Listed: mean nearest-neighbour distance and ionisation energy of 9 films with (010) faces that contain selenium, computed with r2SCAN in VASP 6.6.1.

| crystal | crystal structure | film | mean nearest-neighbour distance (Å) | ionisation energy (eV) |
|---|---|---|---|---|
| Na2SeO4(010) | Fddd | 5.2 Å | 1.85 | 7.231 |
| ZnCdSe2(010) | Pmc2_1 | 7.2 Å | 2.50 | 5.886 |
| BeCd4Te3Se2(010) | Cm | 8.6 Å | 2.53 | 5.782 |
| Cd3Se2S(010) | Cmc2_1 | 11.0 Å | 2.55 | 6.033 |
| Cd4TeSeS2(010) | Cm | 10.7 Å | 2.57 | 5.881 |
| Ge2TeSe(010) | Cm | 12.1 Å | 2.59 | 5.005 |
| Rb2Pd3Se4(010) | Fddd | 5.5 Å | 2.62 | 3.540 |
| Cd2Pb3Se5(010) | C2/m | 12.0 Å | 2.81 | 4.801 |
| Pb5Se2S3(010) | Immm | 9.2 Å | 2.93 | 4.612 |

A larger mean nearest-neighbour distance mostly goes with a lower ionisation energy here. Compare Cd3Se2S(010) (mean nearest-neighbour distance 2.55 Å, ionisation energy 6.033 eV) with ZnCdSe2(010) (mean nearest-neighbour distance 2.50 Å, ionisation energy 5.886 eV). Cd3Se2S(010) has the larger mean nearest-neighbour distance, yet the higher ionisation energy.